Here we have calculated the maximum zone-centre phonon frequency without LO shift, Poisson's ratio and minimum optical phonon frequency for 19 crystals that contain hafnium, using MACE-MPA-0 as the method and MACE as the program, and collected the results in a table. We should keep in mind that the mean atomic mass is fixed by the formula and is therefore not a calculated result.

\begin{tabular}{lrrrrr}
\hline
crystal & structure & max. phonon at Γ, no LO shift (cm⁻¹) & Poisson's ratio & mean atomic mass (u) & min. optical phonon at Γ (cm⁻¹) \\
\hline
HfNb3O8 & R-3m & 541.1 & 0.38 & 49 & 69.02 \\
LuHf2NbO8 & Cmm2 & 758.6 & 0.30 & 63 & 52.92 \\
Hf6CO & P312 & 450.6 & 0.31 & 137 & 59.90 \\
Zr2HfSiO8 & Pmmm & 856.3 & 0.36 & 43 & -214.73 \\
NaHfCu3Se4 & P-43m & 274.6 & 0.36 & 79 & 58.65 \\
Hf5Se3S & Cm & 248.1 & 0.29 & 129 & 70.95 \\
Hf2VN3 & P-3m1 & 506.0 & 0.30 & 75 & 62.23 \\
Hf3Si3N8 & R-3m & 840.6 & 0.27 & 52 & -96.87 \\
RbYHf2O6 & P4/mmm & 817.0 & 0.28 & 63 & -156.37 \\
Hf5C2N3 & C2/m & 556.7 & 0.24 & 96 & 107.32 \\
HfPtSi & half-Heusler & 273.8 & 0.35 & 134 & 174.09 \\
HfNb3C4 & Pmmn & 637.7 & 0.30 & 63 & 91.11 \\
HfTiVN3 & I4mm & 601.9 & 0.29 & 53 & 117.96 \\
HfCd2SnO6 & R3 & 638.2 & 0.36 & 62 & 53.19 \\
ZrHfMoSi6 & P2 & 352.0 & 0.27 & 59 & 110.20 \\
Hf4O & Pm-3m & 366.6 & 0.33 & 146 & 79.96 \\
HfV2NiSi4 & Pm & 396.8 & 0.36 & 56 & 93.65 \\
Hf3Nb2O10 & I4/mmm & 660.7 & 0.34 & 59 & 48.27 \\
Hf3CN2 & P-3m1 & 509.7 & 0.25 & 96 & 63.73 \\
\hline
\end{tabular}

It is worth checking whether the Poisson's ratio and the mean atomic mass are related, but in this table there is no clear connection between them. It can also help to split the table into groups. The 5 crystals that contain nitrogen have a mean Poisson's ratio of 0.27, while the rest have a mean of 0.33. Of all the crystals listed, HfNb3O8 has the highest Poisson's ratio (0.38) and Hf5C2N3 the lowest (0.24). Here is a point that often confuses beginners. When a table of phonon frequencies shows a negative number, it is reporting an imaginary frequency, and an imaginary frequency means that the structure is not stable in the form shown. We should add that calculations alone do not show whether all of these crystals can be made. Several of them are so far purely theoretical.